## Computed band gap, density and formation energy across crystals that contain calcium

Here are calculated values for 11 crystals that contain calcium, covering band gap, density and formation energy, obtained with mBEEF using VASP 6.6.1.

```
crystal     structure  band gap (eV)  density (g/cm³)  formation energy (eV/atom)
Ca4ClF7            Pm            6.8             2.83                       -3.93
CaSiAsP    I2_12_12_1            1.8             3.12                       -0.71
SrCa2As2        P-3m1            2.1             3.39                       -1.31
CaAl2Te4        P-42m            1.8             3.81                       -0.84
CaWS4          I4_1/a            1.3             3.84                       -0.99
CaTiO3         I4/mcm            2.7             3.99                       -3.43
SrCaTi2O6       I-42m            2.6             4.55                       -3.43
Ca2TaFeO6      P4/mmm            0.0             5.59                       -2.80
Ca2NiPtO6       P-3m1            1.4             5.77                       -1.76
Ca2AuN            R3m            0.9             5.79                       -0.84
BaCaTa2O6      P4/mmm            0.0             8.01                       -3.02
```

- As a rough rule in this table, the density is lower for crystals whose band gap is larger, although not every pair follows it.
- The trend breaks for CaTiO3 relative to CaSiAsP, where a larger band gap (2.7 eV rather than 1.8 eV) comes with a density that is higher, namely 3.99 g/cm³ rather than 3.12 g/cm³.
- The same happens with SrCaTi2O6 and CaAl2Te4, where SrCaTi2O6 has a larger band gap of 2.6 eV against 1.8 eV for CaAl2Te4 and still ends up with a higher density, 4.55 g/cm³ as opposed to 3.81 g/cm³.